### Calculated effective electron mass, band gap and density of crystals that contain scandium

The table lists 9 crystals that contain scandium with their effective electron mass, band gap and density, calculated with PBE in VASP 6.6.1.

```
crystal,electron mass (mₑ),band gap (eV),density (g/cm³)
LuScTa2O8 (P2),1.83,4.10,8.0
ScAlGaBN4 (Aem2),1.12,2.81,4.2
ScAl4GaN6 (P3m1),1.02,2.88,3.7
CsScTeSe (Fmmm),0.89,1.73,4.1
ScCrAu2O4 (P-3m1),0.85,1.04,8.7
Sc2GaIn2Sb5 (Imm2),0.51,0.50,4.7
Sc8AlInN10 (R-3m),0.32,0.31,4.7
ScInS3 (Cm),0.23,1.11,3.8
Sc2GaInS6 (P-3m1),0.13,0.40,3.4
```

Where the effective electron mass is larger, the band gap is mostly larger too. Sc2GaIn2Sb5 and ScInS3 run against this. Sc2GaIn2Sb5 has the larger effective electron mass (0.51 mₑ against 0.23 mₑ), but its band gap, 0.50 eV, is smaller than the 1.11 eV of ScInS3. Mean band gap: 0.58 eV for the 4 crystals that contain indium, 2.51 eV for all others. Of all entries, the band gap is largest for LuScTa2O8, at 4.10 eV, and smallest for Sc8AlInN10, at 0.31 eV.